# Properties of crystals that contain antimony: estimated Vickers hardness, basal-plane thermal expansion coefficient at 300 K, Poisson's ratio and mean nearest-neighbour distance

Calculations with PBEsol, performed in VASP, provide the estimated Vickers hardness, basal-plane thermal expansion coefficient at 300 K, Poisson's ratio and mean nearest-neighbour distance of the 6 crystals that contain antimony shown below.

| crystal | structure | estimated Vickers hardness (GPa) | basal-plane thermal expansion coefficient at 300 K (×10⁻⁶/K) | Poisson's ratio | mean nearest-neighbour distance (Å) |
|---|---|---|---|---|---|
| B2SbAs | R3m | 15 | 4.9 | 0.172 | 2.116 |
| AlBSbP | P3m1 | 9 | 4.0 | 0.237 | 2.155 |
| AlGa2SbP2 | P3m1 | 6 | 4.3 | 0.268 | 2.401 |
| Al3Sb2P | P3m1 | 5 | 3.9 | 0.276 | 2.516 |
| AlGa3Sb4 | R3m | 5 | 6.0 | 0.256 | 2.650 |
| Al4Sb3As | P3m1 | 4 | 3.6 | 0.279 | 2.589 |

Values of the estimated Vickers hardness extend from 15 GPa in the case of B2SbAs to 4 GPa in the case of Al4Sb3As. A higher estimated Vickers hardness tends to go with a smaller mean nearest-neighbour distance, although the relation is not strict. The tendency does not hold for AlGa3Sb4 and Al4Sb3As: AlGa3Sb4 has the higher estimated Vickers hardness of the two, 5 GPa against 4 GPa, but its mean nearest-neighbour distance, 2.650 Å, is larger than that of Al4Sb3As, 2.589 Å.